Listed below are 12 crystals that contain magnesium together with their formation energy, band gap and volume per atom. All values were calculated with rVV10 using the unnamed code.

| crystal | structure | formation energy (eV/atom) | band gap (eV) | volume per atom (Å³) |
|---|---|---|---|---|
| MgCd3Sn2Se6 | P4mm | -0.318 | 0.0 | 28.60 |
| MgCdS2 | P-6m2 | -0.887 | 0.7 | 26.95 |
| MgWGe2O5 | P3m1 | -1.488 | 0.0 | 14.48 |
| MgSe | rock salt | -1.243 | 1.7 | 21.15 |
| MgCd3Sn2S6 | P4mm | -0.493 | 0.0 | 25.71 |
| MgGa2Se4 | R-3m | -0.753 | 0.0 | 25.14 |
| MgHfGe2O5 | P3m1 | -2.106 | 0.8 | 15.33 |
| MgPbSe2 | P-6m2 | -0.642 | 0.0 | 33.66 |
| MgGeSe2 | P4mm | -0.428 | 0.0 | 26.28 |
| MgSc2Se4 | R-3m | -1.349 | 1.4 | 27.98 |
| MgO | rock salt | -2.917 | 4.5 | 9.61 |
| MgSn3O4 | Amm2 | -1.680 | 1.0 | 18.48 |

Of all crystals in the table, MgO has the lowest formation energy (-2.917 eV/atom) and MgCd3Sn2Se6 the highest (-0.318 eV/atom). Crystals with a larger volume per atom tend to have a higher formation energy as well. This does not hold for every pair. MgSc2Se4 has a larger volume per atom than MgCd3Sn2S6 (27.98 Å³ against 25.71 Å³), but a lower formation energy (-1.349 eV/atom against -0.493 eV/atom). The mean formation energy is -2.048 eV/atom for the 4 crystals that contain oxygen and -0.764 eV/atom for all others.